This table presents the band gap, lattice parameter a and density of 15 crystals of space group P6_422. The values were computed with r2SCAN using VASP.

| crystal | band gap (eV) | a (Å) | density (g/cm³) |
|---|---|---|---|
| ZnTe | 1.0 | 4.30 | 6.2 |
| WSi2 | 0.2 | 4.58 | 9.9 |
| AlPO4 | 6.2 | 5.11 | 2.4 |
| VSi2 | 0.0 | 4.53 | 4.7 |
| MoSi2 | 0.2 | 4.59 | 6.3 |
| NbSi2 | 0.0 | 4.79 | 5.7 |
| TaSi2 | 0.0 | 4.78 | 9.1 |
| CrSi2 | 0.6 | 4.37 | 5.2 |
| FePO4 | 2.0 | 5.32 | 2.6 |
| TaAg2 | 0.0 | 4.93 | 12.6 |
| SnO2 | 2.6 | 6.00 | 3.7 |
| SiO2 | 6.3 | 5.06 | 2.4 |
| CO2 | 6.9 | 4.26 | 3.0 |
| TaAl2 | 0.0 | 4.99 | 7.8 |
| MgTe | 2.4 | 4.45 | 4.2 |

Those 5 crystals in the table that contain oxygen average 4.8 eV in band gap, while the others average 0.4 eV. As a rule, those crystals whose density is higher have a band gap that is smaller. Not every pair follows the trend. WSi2, whose density is higher than that of VSi2 (9.9 g/cm³ versus 4.7 g/cm³), has a band gap of 0.2 eV, which is larger than the 0.0 eV found for VSi2. MoSi2 and NbSi2 also run against the tendency: the density is higher for MoSi2, at 6.3 g/cm³ compared with 5.7 g/cm³, while the band gap of MoSi2, 0.2 eV, is larger than that of NbSi2, 0.0 eV.